We calculated the surface energy and band gap of 11 films with (11-20) faces with r2SCAN, using the unnamed plane-wave code. The results are given in the table.

| crystal | crystal structure | film | surface energy (J/m²) | band gap (eV) |
|---|---|---|---|---|
| YAlInN3(11-20) | P3m1 | 8.1 Å | 1.76 | 1.2 |
| CuBi(11-20) | NiAs type | 8.8 Å | 0.58 | 0.0 |
| SrCaCu2P2(11-20) | P-3m1 | 8.0 Å | 1.08 | 0.9 |
| Nb2CN(11-20) | R-3m | 6.3 Å | 2.85 | 0.0 |
| Al2GaIn2P5(11-20) | R3m | 8.0 Å | 0.81 | 1.7 |
| CdTe(11-20) | wurtzite | 11.5 Å | 0.24 | 1.9 |
| ZnSe(11-20) | R3m | 10.0 Å | 0.40 | 2.4 |
| KBiS2(11-20) | R-3m | 10.2 Å | 0.49 | 1.4 |
| CuAu(11-20) | WC type | 7.1 Å | 1.15 | 0.0 |
| AlGaBiAs(11-20) | R3m | 12.6 Å | 0.42 | 0.5 |
| Zr3NbC2N2(11-20) | R-3m | 8.1 Å | 3.07 | 0.0 |

There is a tendency for the surface energy to decrease as the band gap increases. Compare YAlInN3(11-20) and CuBi(11-20). The band gap is 1.2 eV for YAlInN3(11-20) and 0.0 eV for CuBi(11-20). The surface energy of YAlInN3(11-20), 1.76 J/m², is nevertheless higher than that of CuBi(11-20), 0.58 J/m². Zr3NbC2N2(11-20) has the highest surface energy, at 3.07 J/m², and CdTe(11-20) the lowest, at 0.24 J/m².